For 12 crystals of space group P2_13 that contain platinum, lattice parameter a and density were calculated with PET-OMAD-S in UPET and are tabulated below. Mean atomic masses come directly from the formulas, not from the calculations.

```
crystal  mean atomic mass (u)   a (Å)  density (g/cm³)
GaPt                   132.40  4.9010           14.941
PtGe                   133.86  5.0370           13.914
TiPt                   121.47  4.9976           12.928
AlPt                   111.03  4.8664           12.799
PtSi                   111.58  4.8910           12.669
PtBiSe                 161.01  6.4421           12.001
PtAsN                   94.67  5.4125           11.898
MgPt                   109.69  5.0272           11.470
BaPtAs                 135.78  6.7147            8.937
BaPtGe                 135.01  6.7382            8.794
BaPtP                  121.13  6.5103            8.747
BaPtSi                 120.17  6.6256            8.232
```

Where the lattice parameter a is larger, the density is usually lower. An exception: PtGe has the larger lattice parameter a (5.0370 Å against 4.8910 Å for PtSi) but a higher density (13.914 g/cm³ against 12.669 g/cm³). PtBiSe and BaPtP have nearly the same lattice parameter a (6.4421 Å, 6.5103 Å) but clearly different densities (12.001 g/cm³, 8.747 g/cm³).